**Computed mean nearest-neighbour distance and Fermi velocity for crystals of two elements**

In a series of VASP calculations with LDA, the mean nearest-neighbour distance and Fermi velocity were determined for 21 crystals of two elements, and the table summarizes the outcome.

| crystal | structure | mean nearest-neighbour distance (Å) | mean Fermi velocity (×10⁵ m/s) |
|---|---|---|---|
| MnGa | P4/mmm | 2.5578 | 4.7 |
| Ag3Au | Cmmm | 2.8349 | 12.0 |
| InCu | R-3m | 2.7093 | 12.1 |
| CoSi | CsCl type | 2.3670 | 2.7 |
| TiW | P2_1/m | 2.6709 | 3.4 |
| AlSb | I-4m2 | 2.8047 | 11.8 |
| VRu | CsCl type | 2.5557 | 3.2 |
| NbMo2 | I4/mmm | 2.7176 | 7.6 |
| SnTe2 | CdI2 type | 3.0152 | 9.5 |
| ZnPd | R-3m | 2.5722 | 8.0 |
| PtRu3 | Cu3Au type | 2.6740 | 6.3 |
| RhW | P4/mmm | 2.7080 | 7.8 |
| Ag3Sn | Fm-3m | 2.8442 | 11.7 |
| CuRh | P3m1 | 2.5356 | 3.5 |
| NiAg | NiAs type | 2.6356 | 3.0 |
| TiMo | Cmme | 2.6252 | 3.0 |
| NbGe2 | I4/mmm | 2.7363 | 6.9 |
| VSi2 | I4/mmm | 2.5300 | 5.0 |
| ZnCd | Fd-3m | 2.8235 | 15.3 |
| MoN | NiAs type | 2.1497 | 7.2 |
| CaGe2 | P6/mmm | 2.7293 | 7.8 |

Crystals with a larger mean nearest-neighbour distance tend to have a higher Fermi velocity as well, although the trend is not strict. One pair that departs from this trend is NiAg and MoN. Although the mean nearest-neighbour distance of NiAg is larger (2.6356 Å compared with 2.1497 Å), its Fermi velocity of 3.0 ×10⁵ m/s is lower than the 7.2 ×10⁵ m/s found for MoN. For InCu the mean nearest-neighbour distance is 2.7093 Å and for NbGe2 it is 2.7363 Å, so the two hardly differ, yet the Fermi velocity amounts to 12.1 ×10⁵ m/s in the first case and 6.9 ×10⁵ m/s in the second. Within the table, SnTe2 has the largest mean nearest-neighbour distance, at 3.0152 Å, while MoN has the smallest, at 2.1497 Å.